Calculated formation energy and mean nearest-neighbour distance across crystals that contain arsenic

Here we have 10 crystals that contain arsenic. Their formation energy and mean nearest-neighbour distance were computed with PBEsol, using VASP. The mean atomic mass column is not a result of the calculations but follows from the formula.

```json
[
  {"crystal": "Al2AsPO8", "structure": "I-4", "mean atomic mass (u)": 24, "formation energy (eV/atom)": -2.3759, "mean nearest-neighbour distance (Å)": 1.64},
  {"crystal": "LaAs3O9", "structure": "C222_1", "mean atomic mass (u)": 39, "formation energy (eV/atom)": -1.7200, "mean nearest-neighbour distance (Å)": 1.74},
  {"crystal": "RbKY2Cd2As4", "structure": "Cm", "mean atomic mass (u)": 83, "formation energy (eV/atom)": -0.7005, "mean nearest-neighbour distance (Å)": 2.86},
  {"crystal": "Ca2AlCd2As", "structure": "P-6", "mean atomic mass (u)": 68, "formation energy (eV/atom)": -0.5152, "mean nearest-neighbour distance (Å)": 2.87},
  {"crystal": "Al3GaAs2P2", "structure": "P3m1", "mean atomic mass (u)": 45, "formation energy (eV/atom)": -0.4572, "mean nearest-neighbour distance (Å)": 2.40},
  {"crystal": "Al2Ga2SbAs3", "structure": "Pmm2", "mean atomic mass (u)": 67, "formation energy (eV/atom)": -0.2877, "mean nearest-neighbour distance (Å)": 2.48},
  {"crystal": "Li2Ga2SnAs", "structure": "P3m1", "mean atomic mass (u)": 58, "formation energy (eV/atom)": -0.2765, "mean nearest-neighbour distance (Å)": 2.71},
  {"crystal": "AlIn4As5", "structure": "Cm", "mean atomic mass (u)": 86, "formation energy (eV/atom)": -0.2369, "mean nearest-neighbour distance (Å)": 2.56},
  {"crystal": "AlGa3TlAs5", "structure": "R3m", "mean atomic mass (u)": 82, "formation energy (eV/atom)": -0.2122, "mean nearest-neighbour distance (Å)": 2.47},
  {"crystal": "B5SbAs2P2", "structure": "Imm2", "mean atomic mass (u)": 39, "formation energy (eV/atom)": -0.0364, "mean nearest-neighbour distance (Å)": 2.04}
]
```

At one end of the mean nearest-neighbour distance range we find Ca2AlCd2As with 2.87 Å, and at the other end Al2AsPO8 with 1.64 Å. On the whole, the mean atomic mass follows the mean nearest-neighbour distance: a crystal with a larger mean nearest-neighbour distance usually has a higher mean atomic mass. The tendency does not hold for Ca2AlCd2As compared with AlIn4As5. Although the mean nearest-neighbour distance of Ca2AlCd2As is larger, at 2.87 Å against 2.56 Å, its mean atomic mass of 68 u is lower than the 86 u of AlIn4As5. Likewise, when we compare Li2Ga2SnAs with AlGa3TlAs5, we see a larger mean nearest-neighbour distance for Li2Ga2SnAs (2.71 Å vs. 2.47 Å) together with a lower mean atomic mass (58 u vs. 82 u).